This table lists the density, mean nearest-neighbour distance and band gap of 12 crystals of space group P3_121, calculated with r2SCAN in VASP.

\begin{tabular}{lrrr}
\hline
crystal & density (g/cm³) & mean nearest-neighbour distance (Å) & band gap (eV) \\
\hline
BeF2 & 2.42 & 1.546 & 9.4 \\
BPO4 & 3.06 & 1.472 & 8.1 \\
SiO2 & 2.63 & 1.612 & 6.6 \\
AlPO4 & 2.61 & 1.560 & 6.6 \\
GaPO4 & 3.54 & 1.580 & 5.4 \\
HfO2 & 4.79 & 1.937 & 5.0 \\
InPO4 & 4.22 & 1.619 & 3.8 \\
InAsO4 & 4.71 & 1.756 & 3.1 \\
BSbO4 & 4.74 & 1.542 & 3.0 \\
CdF2 & 6.43 & 2.232 & 2.8 \\
GeS2 & 3.25 & 2.231 & 2.3 \\
GeSe2 & 4.67 & 2.382 & 1.5 \\
\hline
\end{tabular}

The mean nearest-neighbour distance and the band gap broadly move in opposite directions: where the mean nearest-neighbour distance is larger, the band gap is usually smaller. The tendency does not hold for SiO2 and BSbO4. Although the mean nearest-neighbour distance of SiO2 is larger (1.612 Å compared with 1.542 Å), its band gap, 6.6 eV, is larger than that of BSbO4, 3.0 eV. The mean nearest-neighbour distance rises steadily down the group in the series BPO4 1.472 Å, AlPO4 1.560 Å, GaPO4 1.580 Å, InPO4 1.619 Å.